## Calculated minimum optical phonon frequency and formation energy for crystals that contain antimony

The table lists minimum optical phonon frequency and formation energy for 9 crystals that contain antimony, calculated with PET-MAD-S 1.6 in UPET.

| crystal | min. optical phonon at Γ (cm⁻¹) | formation energy (eV/atom) |
|---|---|---|
| Au2PdSn2Sb (P-4m2) | −31.30 | −0.0039 |
| Ga5SbAs2N4 (P3m1) | 23.82 | −0.2332 |
| AlIn2Sb2As (P3m1) | 32.57 | −0.2928 |
| AlIn3SbAs3 (Pmm2) | 49.74 | −0.3638 |
| CaZnCdSb2 (P3m1) | 50.45 | −0.5563 |
| Ga5Sb2As2P (Imm2) | 57.81 | −0.3435 |
| Ga5SbAs2P2 (Cm) | 63.75 | −0.4041 |
| Al4SbAs3 (Pmm2) | 70.46 | −0.5025 |
| LuSbN2F2 (P-4m2) | 93.31 | −1.7345 |

Of all entries, Au2PdSn2Sb has the highest formation energy (−0.0039 eV/atom) and LuSbN2F2 the lowest formation energy (−1.7345 eV/atom). Crystals with a higher formation energy mostly have a lower minimum optical phonon frequency. The tendency does not hold for Ga5SbAs2P2 and CaZnCdSb2. The formation energy of Ga5SbAs2P2 is higher, at −0.4041 eV/atom against −0.5563 eV/atom, but its minimum optical phonon frequency is higher: 63.75 cm⁻¹ against 50.45 cm⁻¹.

One point on the frequencies listed: a negative number marks an imaginary frequency, and that means the crystal is not stable in the structure shown. Whether all of these crystals can be made is not something these calculations tell us, and some are known only on paper.